### Computed formation energy, volume per atom and density for crystals of space group I-42d

Below are 14 crystals of space group I-42d. The columns give their formation energy, volume per atom and density. These values come from SevenNet-l3i5 calculations in SevenNet 0.13.0. The mean atomic mass is not a calculated result. It follows from the formula.

\begin{tabular}{lrrrr}
\hline
crystal & formation energy (eV/atom) & volume per atom (Å³) & density (g/cm³) & mean atomic mass (u) \\
\hline
MnCdTe2 & -0.29 & 34.211 & 5.13 & 106 \\
MgCdTe2 & -0.68 & 35.414 & 4.59 & 98 \\
SiTe2 & -0.06 & 35.873 & 4.37 & 94 \\
AlCuTe2 & -0.36 & 27.975 & 5.13 & 86 \\
CdGeAs2 & -0.10 & 26.381 & 5.27 & 84 \\
ZnGeAs2 & -0.17 & 23.569 & 5.07 & 72 \\
AlCuSe2 & -0.64 & 22.196 & 4.65 & 62 \\
CdGeP2 & -0.11 & 23.174 & 4.42 & 62 \\
GaInP2 & -0.32 & 23.505 & 4.35 & 62 \\
AgGaS2 & -0.52 & 22.193 & 4.52 & 60 \\
ZnGeP2 & -0.22 & 20.523 & 4.04 & 50 \\
AlCuS2 & -0.82 & 18.719 & 3.43 & 39 \\
SiS2 & -0.64 & 23.308 & 2.19 & 31 \\
AlCuO2 & -1.86 & 11.375 & 4.47 & 31 \\
\hline
\end{tabular}

Crystals with a higher density mostly have a higher mean atomic mass as well. This is a tendency, not a strict rule. Compare AlCuSe2 with SiTe2. The density is higher for AlCuSe2, at 4.65 g/cm³ against 4.37 g/cm³. The mean atomic mass of AlCuSe2, 62 u, is nevertheless lower than that of SiTe2, 94 u. The atoms of SiTe2 are heavier than those of AlCuSe2. Yet SiTe2 is the less dense of the two. Its atoms take up more room, with 35.873 Å³ per atom against 22.196 Å³. Density is the mean atomic mass over the volume per atom. So the larger volume explains the result. Of all crystals here, CdGeAs2 has the highest density. Its value is 5.27 g/cm³. The lowest density is that of SiS2, at 2.19 g/cm³. The 3 crystals that contain sulfur have a mean density of 3.38 g/cm³. The remaining crystals average 4.68 g/cm³. MgCdTe2 and AgGaS2 have nearly the same density, 4.59 g/cm³ and 4.52 g/cm³. Their mean atomic mass differs clearly, 98 u against 60 u.